Calculations with PBEsol in the unnamed plane-wave code give the work function and mean nearest-neighbour distance of the 8 films that contain silicon listed here.

```json
[
  {"crystal": "PdSi(100)", "crystal structure": "Pnma", "film": "5.5 Å", "work function (eV)": 5.028, "mean nearest-neighbour distance (Å)": 2.392},
  {"crystal": "NiSi(110)", "crystal structure": "P2_13", "film": "9.5 Å", "work function (eV)": 4.771, "mean nearest-neighbour distance (Å)": 2.293},
  {"crystal": "CoNiSiGe(010)", "crystal structure": "Pmn2_1", "film": "15.8 Å", "work function (eV)": 4.742, "mean nearest-neighbour distance (Å)": 2.287},
  {"crystal": "Th5Fe4Pd6Si10(100)", "crystal structure": "–", "film": "10 Å, Fe at the surface", "work function (eV)": 4.304, "mean nearest-neighbour distance (Å)": 2.442},
  {"crystal": "TiTaSi2(010)", "crystal structure": "Pmc2_1", "film": "14.9 Å", "work function (eV)": 4.238, "mean nearest-neighbour distance (Å)": 2.463},
  {"crystal": "TiSi(010)", "crystal structure": "Cmmm", "film": "16.4 Å", "work function (eV)": 3.655, "mean nearest-neighbour distance (Å)": 2.623},
  {"crystal": "LaCeFe2Si2(100)", "crystal structure": "–", "film": "8 Å, Ce at the surface", "work function (eV)": 3.554, "mean nearest-neighbour distance (Å)": 2.437},
  {"crystal": "MgSi(010)", "crystal structure": "P-1", "film": "5.8 Å", "work function (eV)": 3.287, "mean nearest-neighbour distance (Å)": 2.555}
]
```

The largest mean nearest-neighbour distance in the table belongs to TiSi(010) (2.623 Å), the smallest to CoNiSiGe(010) (2.287 Å). On the whole, the crystals whose work function is larger are those whose mean nearest-neighbour distance is smaller. The trend does not hold everywhere. Compared with CoNiSiGe(010), PdSi(100) has a larger work function (5.028 eV against 4.742 eV), but its mean nearest-neighbour distance is larger (2.392 Å against 2.287 Å). TiTaSi2(010) is another exception: it has the larger work function (4.238 eV against 3.554 eV for LaCeFe2Si2(100)), yet its mean nearest-neighbour distance is larger, at 2.463 Å compared with 2.437 Å.